Density and mean nearest-neighbour distance of crystals that contain selenium

Logged here are 11 crystals that contain selenium with their density and mean nearest-neighbour distance, computed at the MACE-MPA-0 level using MACE. Unlike the other columns, the mean atomic mass is not a computed quantity but follows from the formula.

```
crystal	structure	mean atomic mass (u)	density (g/cm³)	mean nearest-neighbour distance (Å)
Hf2SnSe6	Immm	105.5	7.31	2.7698
GeSb2Te2Se2	I-4m2	104.2	6.01	2.8807
Ge4PbTe2Se3	I4mm	99.0	6.08	2.7383
BaCd3Se4	Pm-3m	98.8	5.90	3.0289
HfSn3Se8	P1	97.2	6.32	2.7018
CoMo6Se8	R-3	84.4	6.92	2.5343
Na2Bi2SeS3	Imm2	79.9	5.34	2.8411
Zn3CdSe4	Amm2	78.1	5.13	2.5131
AlInCu2Se4	P-3m1	73.1	4.89	2.3686
Fe3Se4	C2/m	69.1	7.01	2.3821
Sn2SeS3	Imm2	68.8	4.59	2.6196
```

- The mean nearest-neighbour distance is largest for BaCd3Se4 (3.0289 Å) and smallest for AlInCu2Se4 (2.3686 Å).
- By and large, the mean nearest-neighbour distance rises with the mean atomic mass. Crystals whose mean atomic mass is higher tend to have a mean nearest-neighbour distance that is larger.
- It does not hold for Hf2SnSe6 against BaCd3Se4: mean atomic mass 105.5 u against 98.8 u, but mean nearest-neighbour distance 2.7698 Å against 3.0289 Å, so the mean nearest-neighbour distance of Hf2SnSe6 is smaller.